# Computed maximum atomic spin moment, density of states near the Fermi level and degree of spin polarisation near the Fermi level of crystals of space group P4/mmm

The table below lists 10 crystals of space group P4/mmm together with their maximum atomic spin moment, density of states near the Fermi level and degree of spin polarisation near the Fermi level, all of which were calculated with r2SCAN in GPAW.

| crystal | max. spin moment of an atom (μB) | DOS within 0.2 eV of the Fermi level (states/eV per atom) | degree of spin polarisation (%) |
|---|---|---|---|
| Ba2NbRuO6 | 0.87 | 0.2 | 75.2 |
| CaCrO2 | 2.75 | 0.4 | 65.5 |
| BaSrCo2O6 | 2.31 | 0.6 | 64.4 |
| MnFe2NiPt2 | 3.89 | 0.7 | 59.9 |
| Sr2NbRuO6 | 0.92 | 0.2 | 81.0 |
| Mn2Ni5Pt | 3.62 | 0.5 | 21.3 |
| SrTiRu2O6 | 1.06 | 0.5 | 15.1 |
| Ba2HfRuO6 | 1.59 | 0.2 | 84.0 |
| Al4CoPtRh2 | 0.95 | 0.3 | 33.9 |
| LaTiAl2O6 | 0.94 | 0.1 | 100.0 |

LaTiAl2O6 stands out with a degree of spin polarisation near the Fermi level of 100.0 %, the highest in the table, while the degree of spin polarisation near the Fermi level of SrTiRu2O6, at 15.1 %, is the lowest. A general trend links the two properties, in that a higher degree of spin polarisation near the Fermi level usually comes with a lower density of states near the Fermi level. A counterexample is provided by MnFe2NiPt2, whose degree of spin polarisation near the Fermi level of 59.9 % is higher than the 15.1 % of SrTiRu2O6, while its density of states near the Fermi level (0.7 states/eV per atom) is nevertheless higher than the 0.5 states/eV per atom of SrTiRu2O6. A mean degree of spin polarisation near the Fermi level of 38.4 % is found for the 3 crystals that contain platinum, against 69.3 % for all the rest.